Elastic constant C13, elastic constant C11, elastic constant C44 and shear modulus computed for crystals of three elements

Values of elastic constant C13, elastic constant C11, elastic constant C44 and shear modulus for 13 crystals of three elements follow. They were calculated with PET-OMat-S in UPET.

| crystal | C13 (GPa) | C11 (GPa) | C44 (GPa) | shear modulus (GPa) |
|---|---|---|---|---|
| BaCd2Sb2 (P-3m1) | 24.1 | 63 | 10.97 | 15 |
| Ga2InP3 (P6_3mc) | 31.7 | 120 | 34.11 | 40 |
| Mg6BiAs3 (R-3m) | 33.9 | 77 | 19.27 | 18 |
| NiRhPb4 (I422) | 50.8 | 103 | 14.51 | 21 |
| MnFeSb (P4/nmm) | 64.0 | 147 | 23.37 | 35 |
| Al4CuAu (I422) | 75.3 | 136 | 14.42 | 20 |
| Al10WMo (P312) | 81.5 | 258 | 110.79 | 101 |
| TiAl2Pd3 (P-3m1) | 103.7 | 216 | 37.11 | 33 |
| TaAl2Co (I4/mmm) | 114.2 | 168 | 51.52 | 36 |
| VFeGe (P-62m) | 127.2 | 250 | 109.94 | 78 |
| ZrTi2N3 (I4/mmm) | 131.2 | 445 | 113.82 | 140 |
| Zr2BC (P-3m1) | 131.3 | 309 | 157.59 | 113 |
| TlIr2Si2 (P-3m1) | 167.3 | 144 | 42.36 | 15 |

Elastic constant C11 and shear modulus tend to rise together. TiAl2Pd3 is an exception: its elastic constant C11 is higher than that of Ga2InP3 (216 GPa against 120 GPa), yet its shear modulus is lower (33 GPa against 40 GPa).